Calculated effective hole mass, band gap and formation energy of crystals of space group Cm

Below are the effective hole mass, band gap and formation energy of 6 crystals of space group Cm. They were calculated, not measured. The method was PBEsol, and the program was GPAW 26.7.0. The mean atomic mass is not a result of the calculations. It follows from the formula.

```
crystal	hole mass (mₑ)	mean atomic mass (u)	band gap (eV)	formation energy (eV/atom)
Zn3Cd3Te2Se3S	0.204	88.1	0.840	-0.54
AlIn2As3	0.079	80.2	0.303	-0.26
ZnBeTeS	0.311	58.5	1.628	-0.60
Ca2GeSn3O6	2.326	50.4	1.546	-1.79
LaScTaNbO8	3.896	48.8	3.078	-3.14
YSc2In2N5	0.525	47.8	1.179	-1.10
```

The effective hole mass ranges from 0.079 mₑ for AlIn2As3 to 3.896 mₑ for LaScTaNbO8. Sorted by formation energy, the crystals stand in exactly the reverse order of that by effective hole mass. There is no exception.